# Films with (110) faces, calculated maximum atomic spin moment and work function

For 8 films with (110) faces, the maximum atomic spin moment and work function were calculated with PBEsol, using VASP. The values are given in the table below.

```
crystal,crystal structure,film,max. spin moment of an atom (μB),work function (eV)
Ti3CuAu2(110),–,"7 Å, Cu at the surface",0.777,3.9
Ni(110),fcc,18.4 Å,0.758,4.6
Ti5Al3Cu2(110),–,"10 Å, Cu at the surface",0.892,3.6
Fe5Ni4Pt(110),P4/mmm,5.4 Å,3.006,4.9
Fe2PdRu(110),P4/mmm,6.3 Å,3.055,4.9
FeRh(110),CsCl type,12.6 Å,3.198,4.9
NiCu(110),C2/m,7.1 Å,0.508,4.5
Fe2CoRh(110),P4/mmm,6.1 Å,3.019,4.9
```

Crystals with a larger maximum atomic spin moment mostly have a larger work function as well. This does not hold for Ti5Al3Cu2(110) and Ni(110). The maximum atomic spin moment of Ti5Al3Cu2(110) is larger (0.892 μB against 0.758 μB), but its work function is smaller (3.6 eV against 4.6 eV). Taken together, the 3 crystals that contain copper give a mean work function of 4.0 eV, the remaining ones a mean of 4.8 eV.